For 6 crystals that contain gold, the densities of states near the Fermi level were computed at the PW91 level in FLEUR and are listed here. All calculations started from structures that had been relaxed with LDA. The column for mean atomic mass came from the formula alone, not from the calculations.

| crystal | structure | DOS within 0.2 eV of the Fermi level (states/eV per atom) | mean atomic mass (u) |
|---|---|---|---|
| AuPt | CsCl type | 0.69 | 196 |
| InCoCuAu | F-43m | 0.66 | 109 |
| AuPt | R-3m | 0.56 | 196 |
| AuSn4 | Ccce | 0.41 | 134 |
| InAu2As | Pmn2_1 | 0.35 | 146 |
| AuSn | NiAs type | 0.31 | 158 |

The density of states near the Fermi level ranged from 0.31 states/eV per atom for AuSn to 0.69 states/eV per atom for AuPt (CsCl type). No clear trend linked the density of states near the Fermi level to the mean atomic mass in this set of crystals.